## Computed surface energy and mean nearest-neighbour distance for films that contain indium

We calculated the surface energy and mean nearest-neighbour distance of 18 films that contain indium with PET-OMAD-S in UPET 0.3.1. The results are collected in the table.

| crystal | crystal structure | film | surface energy (J/m²) | mean nearest-neighbour distance (Å) |
|---|---|---|---|---|
| InPt4Sb(010) | C2/m | 5.9 Å | 1.518 | 2.61 |
| YIn3(111) | Cu3Au type | 10.5 Å | 0.774 | 3.16 |
| InAs(10-10) | wurtzite | 7.4 Å | 0.460 | 2.60 |
| Sc3InN4(100) | I4/mmm | 4.5 Å | 1.109 | 2.15 |
| InCd(110) | P4/nmm | 4.5 Å | 0.524 | 3.13 |
| InSb(110) | zinc blende | 9.4 Å | 0.417 | 2.82 |
| Al3GaInAs5(100) | Imm2 | 8.1 Å | 0.682 | 2.46 |
| AlIn3As2P2(010) | Cm | 4.1 Å | 0.564 | 2.44 |
| NaIn(001) | Fd-3m | 9.3 Å | 0.474 | 3.19 |
| AlIn2Sb2P(010) | Cm | 8.8 Å | 0.528 | 2.52 |
| GaIn2AsP2(010) | Imm2 | 6.2 Å | 0.714 | 2.48 |
| In2SbAs(11-20) | P3m1 | 8.9 Å | 0.380 | 2.67 |
| InP(10-10) | wurtzite | 14.6 Å | 0.612 | 2.52 |
| YScInN3(010) | Imm2 | 9.5 Å | 0.972 | 2.26 |
| GaInN2(010) | Cm | 15.1 Å | 1.550 | 1.97 |
| InAu(110) | P4/mmm | 13.0 Å | 0.460 | 2.89 |
| InTlS2(11-20) | P6_3/mmc | 9.6 Å | 0.441 | 2.64 |
| InAlN2(110) | I-42d | 5.0 Å | 1.902 | 1.89 |

In general, the mean nearest-neighbour distance is smaller where the surface energy is higher. The tendency fails for YIn3(111) and InAs(10-10). Although YIn3(111) has the higher surface energy, 0.774 J/m² against 0.460 J/m², its mean nearest-neighbour distance of 3.16 Å is larger than the 2.60 Å of InAs(10-10).